Crystals that contain strontium: Young's modulus, mean nearest-neighbour distance and bulk modulus

The Young's modulus, mean nearest-neighbour distance and bulk modulus given here for 8 crystals that contain strontium are results of SevenNet-l3i5 calculations carried out with SevenNet.

```
crystal             Young's modulus (GPa)  mean nearest-neighbour distance (Å)  bulk modulus (GPa)
CsSrFe4As4 (C2/m)                      66                                 2.53                  64
Sr3ZrTi2O9 (P-3m1)                    227                                 2.14                 158
Sr2NbGaO6 (P4/mmm)                    217                                 2.13                 153
BaSrTaInO6 (F-43m)                    104                                 2.21                 144
Sr2NbRuO6 (P4/mmm)                    177                                 2.15                 165
BaSr2CdFe2O6 (Cm)                     108                                 2.20                  81
BaSrRu2O6 (P4/mmm)                    165                                 2.17                 161
Sr3LiSbO6 (R-3c)                      117                                 2.17                  88
```

The highest bulk modulus in the table is found for Sr2NbRuO6 (165 GPa), the lowest for CsSrFe4As4 (64 GPa). Crystals with a higher bulk modulus tend to have a higher Young's modulus as well. Sr2NbRuO6 does not follow this tendency. Compared with Sr3ZrTi2O9, it has the higher bulk modulus (165 GPa against 158 GPa), but the lower Young's modulus (177 GPa against 227 GPa).